### Fermi velocity, density of states near the Fermi level and volume per atom of elemental crystals

Here are 11 elemental crystals with their Fermi velocity, density of states near the Fermi level and volume per atom. The values come from SCAN calculations run in GPAW 26.7.0.

\begin{tabular}{lrrrr}
\hline
crystal & structure & mean Fermi velocity (×10⁵ m/s) & DOS within 0.2 eV of the Fermi level (states/eV per atom) & volume per atom (Å³) \\
\hline
Bi & Pm-3m & 17.9 & 0.5 & 33.6 \\
Ge & Pm-3m & 14.9 & 0.4 & 19.1 \\
In & hcp & 14.5 & 0.4 & 26.0 \\
Au & fcc & 13.9 & 0.3 & 17.4 \\
Si & Pm-3m & 13.7 & 0.4 & 15.9 \\
Tl & bcc & 12.7 & 0.5 & 29.4 \\
Nb & hcp & 5.0 & 1.3 & 18.4 \\
Ni & bcc & 4.3 & 1.0 & 10.5 \\
V & bcc & 4.1 & 1.7 & 13.3 \\
Y & hcp & 2.8 & 1.9 & 33.2 \\
Sc & hcp & 2.3 & 1.9 & 24.9 \\
\hline
\end{tabular}

Bi has the largest volume per atom in the table at 33.6 Å³, and Ni the smallest at 10.5 Å³. Sorting by volume per atom tells little about Fermi velocity. The two look unrelated in this set.